### Elastic constant C44, minimum optical phonon frequency and bulk modulus across crystals that contain lithium

The elastic constant C44, minimum optical phonon frequency and bulk modulus of 19 crystals that contain lithium were calculated with PBE in SIESTA and are gathered in the table that follows.

| crystal | structure | C44 (GPa) | min. optical phonon at Γ (cm⁻¹) | bulk modulus (GPa) |
|---|---|---|---|---|
| LiNbO3 | R3c | 31 | 136.3 | 102.55 |
| Li2CuS2 | P-4m2 | 8 | 149.2 | 37.96 |
| Li3Hg | Fm-3m | 29 | 188.9 | 33.92 |
| Li2TaAsO6 | R-3 | 128 | 57.9 | 159.25 |
| LiMg2Pt | Heusler | 56 | 156.9 | 72.02 |
| LiMgAuSn | F-43m | 43 | 106.7 | 67.17 |
| SrLi4S2Br2 | P4/mmm | 9 | 33.6 | 28.61 |
| LiScF4 | R-3m | 40 | 109.6 | 69.87 |
| Ca4Li2ZnCd | R-3m | 14 | 62.9 | 27.57 |
| LiRhO2 | R-3m | 31 | −181.9 | 115.80 |
| BaLi5 | P6/mmm | 5 | 69.7 | 11.66 |
| Li3Pb | Fm-3m | 35 | 207.8 | 27.55 |
| Ca4Li2CdHg | R-3m | 13 | 50.0 | 30.64 |
| Li6CS | P-6m2 | 22 | 88.8 | 38.11 |
| Li2MoO4 | spinel | 44 | 120.8 | 64.95 |
| Li2ZrN2 | P-3m1 | 108 | 190.9 | 130.84 |
| Li2MgSb | P4/mmm | 27 | 144.0 | 36.98 |
| LiMgPtSn | F-43m | 70 | 115.4 | 88.64 |
| LiHgO | P4/mmm | 22 | 126.5 | 77.01 |

Crystals with a higher bulk modulus tend to have a higher elastic constant C44 as well, though the trend is not strict. Compare Li2CuS2 with Li3Pb. The former has the higher bulk modulus, 37.96 GPa against 27.55 GPa, but its elastic constant C44 is lower, 8 GPa against 35 GPa.

Another departure from the trend appears with LiNbO3 and Li2MoO4. Although the bulk modulus of LiNbO3 is higher (102.55 GPa compared with 64.95 GPa for Li2MoO4), its elastic constant C44 (31 GPa) is lower than that of Li2MoO4 (44 GPa). Averaged over the 3 crystals that contain sulfur, the elastic constant C44 is 13 GPa, against 44 GPa for the rest. Of the crystals in the table, Li2TaAsO6 has the highest elastic constant C44, at 128 GPa, and BaLi5 has the lowest, at 5 GPa.

The phonon frequencies below include negative entries, which by convention mark imaginary modes and indicate that this form of the structure is not stable.